## Density of states near the Fermi level and degree of spin polarisation near the Fermi level in a set of crystals that contain antimony

We used VASP 6.6.1 with LAK to calculate the density of states near the Fermi level and degree of spin polarisation near the Fermi level of 8 crystals that contain antimony. The table shows what came out. For the crystal structures we relied on a previous relaxation done with PBE. The mean atomic mass in the table is not a calculated result, since it follows directly from the formula.

| crystal | structure | mean atomic mass (u) | DOS within 0.2 eV of the Fermi level (states/eV per atom) | degree of spin polarisation (%) |
|---|---|---|---|---|
| Mn2Sb | P-62m | 77.21 | 0.43 | 3.91 |
| VPbSbN | P3m1 | 98.48 | 0.38 | 14.35 |
| Mn2AlSb | P2_1 | 64.65 | 0.56 | 33.54 |
| FePtSb | P-62m | 124.23 | 0.52 | 36.23 |
| MnFeSb2O6 | Cm | 45.03 | 0.24 | 47.02 |
| Ca2FeSbO6 | P4/mmm | 35.38 | 0.08 | 52.60 |
| Mn2NiAuSb2 | R3m | 101.51 | 0.19 | 76.52 |
| Sr2VSbO6 | P4/mmm | 44.39 | 0.11 | 100.00 |

The highest degree of spin polarisation near the Fermi level we found belongs to Sr2VSbO6, at 100.00 %. The lowest belongs to Mn2Sb, at 3.91 %. Crystals with a higher density of states near the Fermi level mostly have a lower degree of spin polarisation near the Fermi level. This does not hold for Mn2AlSb and Mn2Sb, though: the density of states near the Fermi level of Mn2AlSb is higher (0.56 states/eV per atom compared with 0.43 states/eV per atom), yet its degree of spin polarisation near the Fermi level is higher than that of Mn2Sb (33.54 % compared with 3.91 %). We split the table into the 3 crystals that contain oxygen and the others. The mean degree of spin polarisation near the Fermi level is 66.54 % for the first group and 32.91 % for the second.